# Calculated mean nearest-neighbour distance and density for crystals that contain arsenic

For 19 crystals that contain arsenic, the mean nearest-neighbour distance and density were calculated with PBE, using the unnamed plane-wave code. The results are given in the following table. Mean atomic masses follow from the formulas alone and are not part of the computed results.

| crystal | mean atomic mass (u) | mean nearest-neighbour distance (Å) | density (g/cm³) |
|---|---|---|---|
| Mg5CdAs4 (P-42m) | 53 | 2.69 | 3.628 |
| Mg2As2O7 (C2/m) | 28 | 1.77 | 3.817 |
| Al3Ga3Sb2As4 (Cm) | 69 | 2.51 | 4.501 |
| NbAsO4 (Pnna) | 39 | 1.84 | 4.604 |
| B2AsN (P3m1) | 28 | 1.73 | 4.649 |
| Ga6SbAs2P3 (C2) | 65 | 2.44 | 4.678 |
| AlGa2As2N (P3m1) | 55 | 2.22 | 4.810 |
| Ga7As6P (R3m) | 69 | 2.46 | 4.934 |
| AlGa4In3As8 (Pm) | 78 | 2.52 | 5.028 |
| In4SbAsP2 (Cm) | 90 | 2.63 | 5.037 |
| Ga4InAs5 (R3m) | 77 | 2.50 | 5.129 |
| In4As3P (P-43m) | 89 | 2.63 | 5.153 |
| GaInSbAs (P3m1) | 95 | 2.64 | 5.299 |
| In4Sb3As (P-43m) | 112 | 2.78 | 5.373 |
| TiAs (rock salt) | 61 | 2.59 | 5.836 |
| BiSb5As6 (Cm) | 106 | 2.68 | 6.399 |
| CdAs (rock salt) | 94 | 2.83 | 6.866 |
| AgBiAsI (R3m) | 130 | 2.92 | 7.344 |
| LaOs4As12 (Im-3) | 106 | 2.52 | 9.278 |

Of all entries, LaOs4As12 has the highest density (9.278 g/cm³) and Mg5CdAs4 the lowest (3.628 g/cm³). A higher density mostly goes together with a higher mean atomic mass in this table. Against the tendency, TiAs shows a higher density than AlGa4In3As8 (5.836 g/cm³ against 5.028 g/cm³) together with a lower mean atomic mass (61 u against 78 u). That AlGa4In3As8 is less dense than TiAs, while having the heavier atoms, is explained by the space those atoms occupy. The volume per atom is 25.80 Å³, compared with 17.47 Å³ in TiAs, and this outweighs the difference in mass.

Calculations of this kind do not show whether all of these crystals can be made, and some of them exist only on paper.